**Calculated maximum zone-centre phonon frequency without LO shift and density of crystals that contain sodium**

We have now completed PET-MAD-S 1.6 calculations in UPET for 18 crystals that contain sodium, and the table below gives the resulting maximum zone-centre phonon frequency without LO shift and density for each of them.

```
crystal	structure	max. phonon at Γ, no LO shift (cm⁻¹)	density (g/cm³)
Na2IN	P-6m2	1458.11	3.1
Na2TaNO6	R32	1319.53	3.9
Na6AlGaF12	R-3m	678.92	3.0
NaBBr4	Cmcm	597.46	3.2
NaMoN3	cubic perovskite	561.64	4.4
NaCuSnN2	P-4m2	458.96	5.0
Na2AlInCl6	P4/mmm	358.46	2.4
NaCu2SbS4	I-42m	345.92	3.8
NaZnP	P6_3mc	327.33	3.0
Na2Mg2SbP	P4mm	320.28	2.8
Na2HgSnTe2S2	Fmm2	311.21	4.4
Na4AuBiS4	C2/m	288.97	4.2
NaSr2SiBr	P4mm	257.25	2.4
CsNa3Se6	Cm	257.21	3.9
K2Na3Br5	I4/mmm	198.09	3.0
Na2SrCdSb2	Pmc2_1	195.71	4.6
K2Na3I5	I4/mmm	165.21	3.4
NaBiTeSe	R3m	152.20	6.1
```

We see no clear relation between the density and the maximum zone-centre phonon frequency without LO shift in this table. The mean maximum zone-centre phonon frequency without LO shift of the 4 crystals that contain nitrogen is 949.56 cm⁻¹. The crystals that remain have a mean maximum zone-centre phonon frequency without LO shift of 318.16 cm⁻¹. The maximum zone-centre phonon frequency without LO shift ranges from 152.20 cm⁻¹ for NaBiTeSe up to 1458.11 cm⁻¹ for Na2IN.